I calculated the effective electron mass and band gap of 13 crystals of space group Cm with PBEsol, using VASP, and the values are collected in the table below.

| crystal | electron mass (mₑ) | band gap (eV) |
|---|---|---|
| CaHf2ZnO4F4 | 0.632 | 3.995 |
| Y2HfGeO7 | 0.475 | 4.294 |
| Y3Al3In2N8 | 0.474 | 1.165 |
| ZrSi4Ge2SnO16 | 0.432 | 2.560 |
| Y2Sc2AlInN6 | 0.328 | 0.683 |
| CaMg5Se6 | 0.202 | 2.549 |
| Mg2Zn4Te3S3 | 0.176 | 0.663 |
| ScGa2In3P6 | 0.120 | 0.947 |
| ScIn3N4 | 0.120 | 0.723 |
| Cd4HgS5 | 0.080 | 0.647 |
| MgZnCd4Te6 | 0.079 | 0.945 |
| Al4InSb2As3 | 0.077 | 0.917 |
| Zn3HgTe3Se | 0.047 | 0.317 |

As far as I can see, band gap and effective electron mass tend to rise together here. One case that goes against this is MgZnCd4Te6 and Mg2Zn4Te3S3: MgZnCd4Te6 has the larger band gap of the two (0.945 eV against 0.663 eV), yet its effective electron mass of 0.079 mₑ is smaller than the 0.176 mₑ of Mg2Zn4Te3S3. Of all the crystals here, CaHf2ZnO4F4 has the largest effective electron mass, 0.632 mₑ, and Zn3HgTe3Se the smallest effective electron mass, 0.047 mₑ.